### Calculated formation energy and c-axis product of resistivity and mean free path of crystals of space group I4/mmm

Each of the 7 crystals of space group I4/mmm in the table was calculated with PBE in Quantum ESPRESSO 7.5, and the columns give the resulting formation energy and c-axis product of resistivity and mean free path.

```
crystal  formation energy (eV/atom)  c-axis product of resistivity and mean free path (×10⁻¹⁶ Ω m²)
ScAu2                       -0.8380                                                            16.3
ZrH2                        -0.5890                                                            18.3
WSi2                        -0.3365                                                            41.0
ScAg2                       -0.3172                                                            16.2
ScCu2                       -0.2684                                                            15.0
Al3Mo2                      -0.0943                                                            15.3
Ti2Cd                       -0.0761                                                            29.4
```

The largest c-axis product of resistivity and mean free path in the table belongs to WSi2 (41.0 ×10⁻¹⁶ Ω m²), the smallest to ScCu2 (15.0 ×10⁻¹⁶ Ω m²). In this table, formation energy and c-axis product of resistivity and mean free path show no clear relation. For the 3 crystals that contain scandium, the mean c-axis product of resistivity and mean free path comes to 15.8 ×10⁻¹⁶ Ω m². The remaining crystals average 26.0 ×10⁻¹⁶ Ω m². Down one group, with everything else unchanged, the c-axis product of resistivity and mean free path rises throughout: ScCu2 15.0 ×10⁻¹⁶ Ω m², ScAg2 16.2 ×10⁻¹⁶ Ω m², ScAu2 16.3 ×10⁻¹⁶ Ω m².